## Computed longitudinal speed of sound, shear modulus, maximum zone-centre phonon frequency without LO shift and minimum optical phonon frequency for crystals that contain ruthenium

We report here the longitudinal speed of sound, shear modulus, maximum zone-centre phonon frequency without LO shift and minimum optical phonon frequency of 12 crystals that contain ruthenium, as calculated at the SevenNet-0 level in SevenNet.

\begin{tabular}{lrrrr}
\hline
crystal & longitudinal speed of sound (km/s) & shear modulus (GPa) & max. phonon at Γ, no LO shift (cm⁻¹) & min. optical phonon at Γ (cm⁻¹) \\
\hline
Ti2RuBiO6 (R3) & 4.87 & 31.59 & 543.87 & 77.2 \\
Co3Ni3Ru2 (P4mm) & 5.57 & 61.99 & 248.55 & 109.4 \\
CoRuSi2 (P2\_1) & 5.98 & 54.68 & 354.77 & 105.9 \\
Zr3Ni2RuSi3 (P3m1) & 5.25 & 24.15 & 315.58 & 72.6 \\
ScRuBi2O6 (R3) & 4.07 & 35.45 & 586.35 & 66.3 \\
Ir3RuO8 (R-3) & 5.94 & 93.95 & 593.60 & 103.3 \\
ZrRuPb2O6 (C2/m) & 5.25 & 56.65 & 677.13 & 21.2 \\
TaCo2Ru (P4/mmm) & 4.95 & 61.82 & 198.13 & 74.5 \\
Nb2CuRu (Cmmm) & 4.64 & 28.89 & 215.03 & 18.7 \\
Al2RuBiO6 (R3) & 5.55 & 60.05 & 634.61 & 109.2 \\
Pd3RuSi8 (Pm-3m) & 5.06 & 10.34 & 288.35 & -30.1 \\
BaSrRu2O6 (Amm2) & 5.62 & 54.75 & 460.68 & 78.8 \\
\hline
\end{tabular}

Co3Ni3Ru2 shows the highest minimum optical phonon frequency (109.4 cm⁻¹) and Pd3RuSi8 the lowest (-30.1 cm⁻¹). Crystals with a higher longitudinal speed of sound generally have a higher minimum optical phonon frequency as well.

The comparison of ZrRuPb2O6 with Ti2RuBiO6 runs counter to this trend. Although ZrRuPb2O6 has the higher longitudinal speed of sound of the two (5.25 km/s against 4.87 km/s), its minimum optical phonon frequency is lower (21.2 cm⁻¹ against 77.2 cm⁻¹). Pd3RuSi8 and ScRuBi2O6 likewise run against the trend, since Pd3RuSi8 has the higher longitudinal speed of sound (5.06 km/s against 4.07 km/s) but a lower minimum optical phonon frequency (-30.1 cm⁻¹ against 66.3 cm⁻¹). The 3 crystals that contain cobalt have a mean minimum optical phonon frequency of 96.6 cm⁻¹, compared with 57.5 cm⁻¹ for the remainder.

In the table, imaginary phonon frequencies are given as negative values. Their presence shows that the structure is not stable in this form.